Here we compare 12 crystals of four elements. For each one the table gives the elastic constant C44, density, Poisson's ratio and mean nearest-neighbour distance. The values come from PET-OMAD-S calculations in UPET.

```
crystal             C44 (GPa)  density (g/cm³)  Poisson's ratio  mean nearest-neighbour distance (Å)
BaSrHf2O6 (P4/mmm)       81.3              8.0             0.25                                 2.22
TaMo2CN2 (P-6m2)        195.4             11.2             0.26                                 2.18
NaMoSO (R3m)             42.5              5.2             0.28                                 2.26
AlGa2In3As6 (P31m)       25.4              5.2             0.29                                 2.50
AlIn2Sb2P (P3m1)         21.4              5.0             0.29                                 2.61
AlTlAsP (R3m)            24.6              5.6             0.29                                 2.49
NbVPC (R3m)             104.8              6.3             0.31                                 2.19
In4B2Sb3P3 (P3m1)        22.6              5.4             0.31                                 2.38
Zn5CdTe3S3 (P3m1)        18.8              5.2             0.32                                 2.44
Zn2Hg2TeS3 (P3m1)        16.5              6.5             0.36                                 2.44
AlInB2N4 (R3m)           77.8              4.9             0.37                                 1.68
HgPtTeSe (P4/mmm)        12.2             11.5             0.39                                 2.79
```

Crystals with a larger mean nearest-neighbour distance mostly have a lower elastic constant C44. An exception is AlGa2In3As6 against Zn5CdTe3S3. Its mean nearest-neighbour distance is larger (2.50 Å against 2.44 Å), yet its elastic constant C44 is higher (25.4 GPa against 18.8 GPa). The elastic constant C44 ranges from 12.2 GPa for HgPtTeSe to 195.4 GPa for TaMo2CN2. The mean nearest-neighbour distance of TaMo2CN2 is 2.18 Å. The mean nearest-neighbour distance of NbVPC is 2.19 Å, nearly the same. Yet the elastic constant C44 is 195.4 GPa for TaMo2CN2 and 104.8 GPa for NbVPC.